What follows are the calculated change in volume per atom, maximum gap near the Fermi level and distance to the site's neighbours of 6 indium-doped crystals. The method was PBEsol, and the program was the unnamed code.

```
crystal    crystal structure                      defect  change in volume (%)  max. gap near the Fermi level (eV)  mean distance to neighbours (Å)
BaSn3S4                   Pm  In-doped, cell of 32 atoms                -0.207                                 0.3                             2.62
CdSbO3                    R3  In-doped, cell of 40 atoms                -0.039                                 0.9                             2.18
SrSnO3                  Pnma  In-doped, cell of 40 atoms                 1.028                                 2.1                             2.14
Zn2SiO4                I-42d  In-doped, cell of 42 atoms                 2.339                                 2.3                             2.12
Sc2AlGaN4                I-4  In-doped, cell of 32 atoms                 2.361                                 2.7                             2.14
MgSiO3                   R-3  In-doped, cell of 40 atoms                 4.096                                 4.8                             2.10
```

Here, the maximum gap near the Fermi level follows the change in volume per atom without a single exception. Both give the same order of crystals. At the top of the maximum gap near the Fermi level scale sits In-doped MgSiO3, with 4.8 eV. At the bottom sits In-doped BaSn3S4, with 0.3 eV.